Using the unnamed code and PBEsol, the bulk modulus and minimum optical phonon frequency were calculated for 8 crystals of two elements. The results are tabulated below. The mean atomic mass requires no calculation beyond the chemical formula of each crystal.

| crystal | mean atomic mass (u) | bulk modulus (GPa) | min. optical phonon at Γ (cm⁻¹) |
|---|---|---|---|
| TaPt (P4/mmm) | 188.0 | 272.40 | 119.2 |
| Sn3Sb (I-42d) | 119.5 | 56.97 | 24.6 |
| Pd2Pt7 (P-31m) | 175.4 | 271.54 | 73.6 |
| Hf2Ta3 (C2/m) | 180.0 | 156.70 | 50.6 |
| BaGe5 (P6/mmm) | 83.4 | 55.23 | 49.7 |
| InAg5 (P-62m) | 109.0 | 109.82 | 69.9 |
| Sn3Bi (I-42d) | 141.3 | 54.94 | 16.0 |
| RhSn2 (fluorite) | 113.4 | 114.61 | 143.3 |

Taken as a whole, the entries with a higher minimum optical phonon frequency also show a higher bulk modulus in most cases. The trend does not hold for RhSn2 and Pd2Pt7. Although the minimum optical phonon frequency of RhSn2 is higher (143.3 cm⁻¹ compared with 73.6 cm⁻¹), its bulk modulus of 114.61 GPa is lower than the 271.54 GPa of Pd2Pt7.